### Crystals of space group R-3c that contain oxygen: density, lattice parameter c, volume per atom and degree of spin polarisation near the Fermi level

Here we collect calculated values of the density, lattice parameter c, volume per atom and degree of spin polarisation near the Fermi level for 13 crystals of space group R-3c that contain oxygen. Every value comes from PBEsol calculations run in VASP 6.6.1.

<table>
<tr><th>crystal</th><th>density (g/cm³)</th><th>c (Å)</th><th>volume per atom (Å³)</th><th>degree of spin polarisation (%)</th></tr>
<tr><td>LaNiO3</td><td>7.45</td><td>12.93</td><td>10.949</td><td>23.7</td></tr>
<tr><td>InFeO3</td><td>7.13</td><td>12.55</td><td>10.183</td><td>48.4</td></tr>
<tr><td>LaVO3</td><td>6.76</td><td>13.22</td><td>11.691</td><td>94.2</td></tr>
<tr><td>YNiO3</td><td>6.39</td><td>12.26</td><td>10.160</td><td>15.0</td></tr>
<tr><td>Fe2O3</td><td>6.26</td><td>13.21</td><td>8.465</td><td>98.5</td></tr>
<tr><td>YFeO3</td><td>6.15</td><td>12.47</td><td>10.411</td><td>66.7</td></tr>
<tr><td>NiAsO3</td><td>5.67</td><td>13.73</td><td>10.634</td><td>39.8</td></tr>
<tr><td>YTiO3</td><td>5.41</td><td>12.83</td><td>11.332</td><td>67.4</td></tr>
<tr><td>ScTiO3</td><td>4.38</td><td>12.85</td><td>10.681</td><td>73.4</td></tr>
<tr><td>MnBO3</td><td>4.27</td><td>14.45</td><td>8.857</td><td>100.0</td></tr>
<tr><td>VBO3</td><td>4.15</td><td>14.38</td><td>8.790</td><td>100.0</td></tr>
<tr><td>FeCO3</td><td>4.09</td><td>14.87</td><td>9.401</td><td>100.0</td></tr>
<tr><td>TiBO3</td><td>3.83</td><td>14.73</td><td>9.240</td><td>100.0</td></tr>
</table>

Of the crystals in the table, 3 contain nickel. Their degree of spin polarisation near the Fermi level averages 26.2 %, against 84.9 % for the others. There is a tendency, rather than a strict rule, for a higher degree of spin polarisation near the Fermi level to accompany a larger lattice parameter c. The trend does not hold for ScTiO3 and NiAsO3. Although the degree of spin polarisation near the Fermi level of ScTiO3 is higher (73.4 % against 39.8 %), its lattice parameter c of 12.85 Å is smaller than the 13.73 Å of NiAsO3.